Density and mean nearest-neighbour distance of crystals that contain arsenic

We calculate the density and mean nearest-neighbour distance of 11 crystals that contain arsenic with GFN1-xTB in tblite and collect the values in the table below. The mean atomic mass does not come from the calculations. It follows from the formula.

```
crystal	density (g/cm³)	mean nearest-neighbour distance (Å)	mean atomic mass (u)
In7As6P (R3m)	5.47	2.62	92
In6SbAs2P3 (P31m)	5.19	2.61	88
Ga3InAs3P (Amm2)	5.02	2.48	72
Al2Ga4SbAs5 (P3m1)	4.77	2.48	69
Ga2In5As6N (R3m)	5.77	2.46	84
AlGa4As3P2 (I-4m2)	4.30	2.44	59
Al2Ga4As5P (C222)	4.46	2.44	62
AlGa4InAs2P4 (Cm)	4.19	2.42	58
Al2Ga2AsP3 (Pm)	3.40	2.41	45
BAs (zinc blende)	5.45	2.04	43
GaB5As2N4 (Amm2)	3.67	1.59	27
```

Al2Ga2AsP3 shows the lowest density, 3.40 g/cm³, and Ga2In5As6N the highest, 5.77 g/cm³. Crystals with a higher density mostly have a higher mean atomic mass as well. Compare BAs with Al2Ga4As5P: BAs has the higher density (5.45 g/cm³ versus 4.46 g/cm³) but the lower mean atomic mass (43 u versus 62 u). Although the atoms of Al2Ga4As5P are heavier, Al2Ga4As5P is the less dense crystal because they take up more room: 22.92 Å³ per atom against 13.06 Å³ for BAs. Density is mean atomic mass divided by volume per atom, so the larger volume outweighs the extra mass. Averaged over the 8 crystals that contain gallium, the density is 4.45 g/cm³. The remaining crystals average 5.37 g/cm³.